### The band gap and electron affinity of films that contain phosphorus

Here are 16 films that contain phosphorus, each with its band gap and electron affinity as calculated by PBE+D3. The calculations were run in SIESTA 5.4.2. Before these calculations, each structure was relaxed with another method, PBEsol.

```
crystal            crystal structure    film  band gap (eV)  electron affinity (eV)
LuPO4(110)                  I4_1/amd   4.8 Å            4.4                    2.94
SbPO4(010)                    P2_1/m  18.2 Å            3.6                    3.19
AlGa2P3(100)                   I-4m2   3.9 Å            2.0                    3.58
Ga5AsP4(11-20)                   R3m   3.9 Å            1.8                    3.59
Al4GaSb3P2(11-20)                R3m   4.2 Å            1.6                    3.54
GaIn3P4(11-20)                   R3m   8.2 Å            1.4                    3.75
GaP(10-10)                  wurtzite  13.3 Å            1.3                    3.70
Al2Ga2InP5(100)                 Imm2   7.8 Å            1.1                    4.11
GaIn2As2P(010)                  Imm2   4.2 Å            1.1                    3.74
GaInP2(11-20)                   P3m1   6.0 Å            1.1                    4.33
Al3Ga2As3P2(100)                Imm2   7.9 Å            1.1                    4.06
Ga5InP6(010)                      Cm  17.5 Å            1.0                    4.19
In5Sb2P3(100)                  I-4m2   8.7 Å            0.8                    3.76
AlGa2AsP2(11-20)                P3m1   5.9 Å            0.3                    4.94
Ga2InSb2P(010)                  Imm2   4.3 Å            0.3                    4.03
Al3AsP2(11-20)                  P3m1   5.9 Å            0.3                    5.00
```

The largest electron affinity belongs to Al3AsP2(11-20) (5.00 eV), while LuPO4(110) has the smallest (2.94 eV). As a rule of thumb, the electron affinity runs against the band gap here. A crystal whose band gap is larger mostly has an electron affinity that is smaller. Compare GaInP2(11-20) and Ga2InSb2P(010): the band gap is larger for GaInP2(11-20) (1.1 eV, against 0.3 eV), while the electron affinity is larger (4.33 eV, against 4.03 eV). Of the crystals in the table, 5 contain arsenic. Their mean electron affinity is 4.27 eV, against 3.74 eV for the others.